For 11 crystals of space group P2_13, the volume per atom, elastic constant C44, elastic constant C11 and Debye temperature were computed with PET-MAD-S 1.6. The program used was UPET. The table summarises the results.

```
crystal  volume per atom (Å³)  C44 (GPa)  C11 (GPa)  elastic Debye temperature (K)
FeSi                     10.7        145     375.05                            680
CoSi                     10.5        122     369.41                            631
RuSi                     13.1         97     219.58                            413
RuGe                     14.4         92     205.80                            353
IrSi                     13.3         90     298.56                            337
AlRu                     13.8         81     298.08                            453
PtSbAs                   20.6         56     217.58                            298
OsPb                     18.9         32     205.47                            190
PdSi                     14.2         24     171.10                            229
BaPtSn                   30.5         18      79.61                            154
BaPtPb                   32.4         11      59.34                            116
```

The table suggests a connection between Debye temperature and elastic constant C44. Crystals with a higher Debye temperature usually show a higher elastic constant C44 as well. The tendency does not hold for every pair. Compare AlRu and RuGe: AlRu has the higher Debye temperature (453 K against 353 K), while its elastic constant C44 is lower (81 GPa against 92 GPa). If we separate the 3 crystals that contain platinum from the rest, we find an average Debye temperature of 189 K for this group and 411 K for the remaining crystals. The Debye temperature ranges from 116 K for BaPtPb to 680 K for FeSi.